## Table of tin-doped crystals that contain silicon with substitution energy and density of states near the Fermi level

We tabulate the substitution energy and density of states near the Fermi level for 9 tin-doped crystals that contain silicon. Every entry was calculated. The method is PBEsol, and the program is VASP 6.6.1.

```
crystal	crystal structure	defect	substitution energy (eV)	DOS within 0.4 eV of the Fermi level (states/eV per atom)
Si3Ge4C	R3m	Sn-doped, cell of 32 atoms	-0.895	0.1
Si5Ge2C	Pmm2	Sn-doped, cell of 32 atoms	0.142	0.1
NiSiAs	half-Heusler	Sn-doped, cell of 24 atoms	0.404	0.5
CoNi3Si8	I4/mmm	Sn-doped, cell of 24 atoms	1.481	0.2
Ti3TaSi4	Pmmm	Sn-doped, cell of 32 atoms	1.671	0.6
ThTc2Si2	I4/mmm	Sn-doped, +1.6% biaxial strain in the (001) plane, cell of 25 atoms	1.694	0.9
TiSi	Pnma	Sn-doped, cell of 32 atoms	1.905	0.4
TiNiSi	Pnma	Sn-doped, cell of 24 atoms	1.941	0.6
Cr3Si	Pm-3n	Sn-doped, cell of 32 atoms	2.796	0.7
```

Crystals with a higher substitution energy mostly have a higher density of states near the Fermi level as well. This is a tendency, not a strict rule. Sn-doped TiSi and Sn-doped Ti3TaSi4 go against this tendency. Sn-doped TiSi has the higher substitution energy, 1.905 eV against 1.671 eV. Yet its density of states near the Fermi level is lower, 0.4 states/eV per atom against 0.6 states/eV per atom. Sn-doped TiNiSi and Sn-doped ThTc2Si2 likewise go against the tendency. The substitution energy of Sn-doped TiNiSi (1.941 eV) is higher than that of Sn-doped ThTc2Si2 (1.694 eV). Even so, the density of states near the Fermi level of Sn-doped TiNiSi (0.6 states/eV per atom) is lower than that of Sn-doped ThTc2Si2 (0.9 states/eV per atom). Defects are taken as neutral. The reference for exchanged atoms is the pure elements.